The table lists the density, formation energy, mean nearest-neighbour distance and density of states near the Fermi level of 13 crystals of two elements. All values were calculated with PBEsol in VASP 6.6.1.

| crystal | structure | density (g/cm³) | formation energy (eV/atom) | mean nearest-neighbour distance (Å) | DOS within 0.2 eV of the Fermi level (states/eV per atom) |
|---|---|---|---|---|---|
| Nb2Mo | CdI2 type | 9.383 | −0.08 | 2.76 | 0.846 |
| Na2F3 | R-3c | 2.440 | −2.02 | 2.25 | 1.818 |
| RuP | Pnma | 8.339 | −0.64 | 2.35 | 0.523 |
| Ta3Ru | Cmcm | 16.269 | −0.23 | 2.76 | 0.488 |
| Al9Ni | P-6m2 | 3.238 | −0.07 | 2.71 | 0.391 |
| La4Se3 | R-3m | 6.272 | −1.64 | 2.98 | 0.954 |
| AlRh3 | P6_3/mmc | 10.316 | −0.46 | 2.65 | 0.812 |
| Ag2Sn | R-3m | 9.510 | 0.05 | 2.87 | 0.289 |
| Sn9C | I-4 | 6.005 | 0.23 | 2.51 | 0.040 |
| Hf2Ni | antifluorite | 12.040 | −0.01 | 2.65 | 1.549 |
| Cu2Pt | R32 | 13.886 | −0.09 | 2.61 | 0.514 |
| WS3 | Cmcm | 4.527 | −0.04 | 2.20 | 0.342 |
| Ge7Pb | P3m1 | 5.986 | 0.12 | 2.49 | 0.130 |

The density of states near the Fermi level ranges from 0.040 states/eV per atom for Sn9C to 1.818 states/eV per atom for Na2F3. The table shows a tendency. A higher formation energy usually comes with a lower density of states near the Fermi level. An exception appears with Hf2Ni and Ta3Ru. With −0.01 eV/atom, Hf2Ni has the higher formation energy, while Ta3Ru has −0.23 eV/atom. The density of states near the Fermi level of Hf2Ni, 1.549 states/eV per atom, is higher than the 0.488 states/eV per atom of Ta3Ru.